Crystals with the wurtzite structure compared by minimum optical phonon frequency, lattice parameter a and band gap

Listed here are 10 crystals with the wurtzite structure with their minimum optical phonon frequency, lattice parameter a and band gap, all calculated at the PW91 level using GPAW.

```
crystal  min. optical phonon at Γ (cm⁻¹)   a (Å)  band gap (eV)
BN                                 471.5  2.5515            5.3
BP                                 216.7  3.2004            1.1
BAs                                133.6  3.3871            1.2
InN                                 83.5  3.5708            0.0
ZnS                                 67.8  3.8400            2.1
GaP                                 75.6  3.9051            1.3
SiGe                                71.4  3.9491            0.4
CdSe                                32.8  4.3685            0.5
GaSb                                38.8  4.3734            0.0
CdTe                                28.5  4.6543            0.6
```

The highest minimum optical phonon frequency belongs to BN (471.5 cm⁻¹), the lowest minimum optical phonon frequency to CdTe (28.5 cm⁻¹). Crystals with a larger lattice parameter a tend to have a lower minimum optical phonon frequency. Not every pair fits. GaP has a lattice parameter a of 3.9051 Å and ZnS one of 3.8400 Å, yet the minimum optical phonon frequency of GaP (75.6 cm⁻¹) is higher than that of ZnS (67.8 cm⁻¹). The series BN 471.5 cm⁻¹, BP 216.7 cm⁻¹, BAs 133.6 cm⁻¹ changes one element down a group, and the minimum optical phonon frequency decreases each time. The mean minimum optical phonon frequency is 273.9 cm⁻¹ for the 3 crystals that contain boron and 56.9 cm⁻¹ for the others.